**Computed mean nearest-neighbour distance and electron affinity of selected films that contain oxygen**

The table lists the mean nearest-neighbour distance and electron affinity of 13 films that contain oxygen, calculated with HSE06 in the unnamed plane-wave code.

| crystal | crystal structure | film | mean nearest-neighbour distance (Å) | electron affinity (eV) |
|---|---|---|---|---|
| YVO4(101) | I4_1/a | 13.7 Å | 1.7931 | 2.3 |
| BiVO4(100) | I4_1/amd | 11.0 Å | 1.7938 | 4.4 |
| TaGaO4(001) | P2/c | 5.0 Å | 1.8532 | 3.5 |
| Li2O(311) | antifluorite | 13.8 Å | 1.8811 | 1.2 |
| Ga2O3(010) | Pbcn | 7.5 Å | 1.8932 | 5.0 |
| LaTaO4(110) | Cmc2_1 | 11.4 Å | 1.9828 | 1.1 |
| SrO2(100) | Cmcm | 10.3 Å | 1.8027 | 1.1 |
| ZnGeO3(100) | Pnma | 7.6 Å | 1.8557 | 4.4 |
| SiO2(101) | rutile | 9.0 Å | 1.6734 | 2.0 |
| TeO2(100) | P2_12_12_1 | 10.7 Å | 1.8598 | 3.5 |
| ZrO2(110) | P2_1/c | 3.6 Å | 1.9777 | 2.1 |
| Mg4VO5(001) | I4/m | 6.4 Å | 2.0856 | 1.4 |
| NbGaO4(001) | P2/c | 4.9 Å | 1.8456 | 3.8 |

Although the mean nearest-neighbour distance of YVO4(101) (1.7931 Å) is close to that of BiVO4(100) (1.7938 Å), the electron affinity is 2.3 eV for YVO4(101) and 4.4 eV for BiVO4(100). The electron affinity shows no systematic dependence on the mean nearest-neighbour distance among these crystals. A mean electron affinity of 4.1 eV is found for the 3 crystals that contain gallium, against 2.4 eV for the rest.